This table holds the ionisation energy, band gap and electron affinity of 16 films that contain iodine. All values were computed in GPAW 26.7.0 at the LDA level. All structures used here come from an earlier relaxation with PBEsol.

| crystal | crystal structure | film | ionisation energy (eV) | band gap (eV) | electron affinity (eV) |
|---|---|---|---|---|---|
| Na3I2Br(11-20) | P-6m2 | 8.6 Å | 6.378 | 3.4 | 3.0 |
| BiSI(010) | Pnma | 8.3 Å | 6.222 | 1.8 | 4.4 |
| BaSrI2F2(010) | P2_1/m | 9.1 Å | 6.138 | 4.0 | 2.1 |
| Li3Cu2I5(110) | – | 10 Å, Cu at the surface | 5.991 | 1.5 | 4.5 |
| LiI(110) | – | 10 Å, Li at the surface | 5.855 | 3.4 | 2.4 |
| PtI2(001) | P2_1/c | 13.4 Å | 5.799 | 0.6 | 5.2 |
| Hg2AsI(11-20) | R3m | 6.8 Å | 5.679 | 1.6 | 4.1 |
| TlI(110) | – | 15 Å, Tl at the surface | 5.512 | 1.5 | 4.1 |
| Cd2PI(11-20) | R3m | 8.7 Å | 5.509 | 1.3 | 4.2 |
| Na4H2ICl(11-20) | – | 7 Å, I at the surface | 5.457 | 3.1 | 2.3 |
| Na2Li3I5(110) | – | 10 Å, Na at the surface | 5.284 | 3.1 | 2.2 |
| In2Tl3I5(110) | – | 15 Å, In at the surface | 5.186 | 0.9 | 4.2 |
| K2Tl3I5(110) | – | 15 Å, K at the surface | 4.951 | 1.8 | 3.2 |
| InI(010) | Cmcm | 6.2 Å | 4.898 | 2.0 | 2.9 |
| Rb2Tl3I5(110) | – | 15 Å, Rb at the surface | 4.701 | 1.8 | 2.9 |
| BaSrPI(11-20) | R3m | 9.2 Å | 3.481 | 1.2 | 2.3 |

The largest electron affinity in the set belongs to PtI2(001) at 5.2 eV, the smallest to BaSrI2F2(010) at 2.1 eV. The electron affinity and the band gap tend to run against each other. A larger electron affinity usually comes with a smaller band gap. Compare BiSI(010) and BaSrPI(11-20): the electron affinity is 4.4 eV for BiSI(010) and 2.3 eV for BaSrPI(11-20), while the band gap is 1.8 eV and 1.2 eV. So here the larger electron affinity goes with the larger band gap. The mean electron affinity is 2.5 eV for the 3 crystals that contain sodium and 3.6 eV for those that do not.